## The lattice parameter a and band gap of crystals of space group I-4

For 9 crystals of space group I-4, the lattice parameter a and band gap were calculated with rSCAN using GPAW, and the results are gathered in the following table. The column of mean atomic masses stands apart from the rest, as these values follow from the formula rather than from the calculations.

```
crystal       a (Å)  mean atomic mass (u)  band gap (eV)
ZnGa2Te4     6.0060                   102           1.47
ZnGaInTe4    6.0475                   109           1.40
AlGaSe5      7.4154                    70           1.94
LaScTaNbO8   5.2124                    49           4.03
LaScTa2O8    5.2130                    56           4.30
ZnAlGaSiAs4  5.6432                    61           1.59
ZnIn2Te4     6.1864                   115           1.32
LaScNb2O8    5.1977                    41           3.98
AlGaTe5      8.1684                   105           1.50
```

Within this set, AlGaTe5 has the largest lattice parameter a, at 8.1684 Å, whereas LaScNb2O8 has the smallest lattice parameter a, at 5.1977 Å. There is a general tendency for the lattice parameter a to increase along with the mean atomic mass: a higher mean atomic mass usually goes together with a larger lattice parameter a. ZnGaInTe4 runs against this tendency: its mean atomic mass of 109 u is higher than that of AlGaSe5 (70 u), yet its lattice parameter a, 6.0475 Å, is smaller than the 7.4154 Å found for AlGaSe5. A further exception is found for ZnIn2Te4 and AlGaTe5. Of the two, ZnIn2Te4 has the higher mean atomic mass (115 u against 105 u), yet its lattice parameter a of 6.1864 Å is smaller than the 8.1684 Å of AlGaTe5. Taken as a group, the 3 crystals that contain aluminium show a mean lattice parameter a of 7.0757 Å, compared with 5.6438 Å for the others.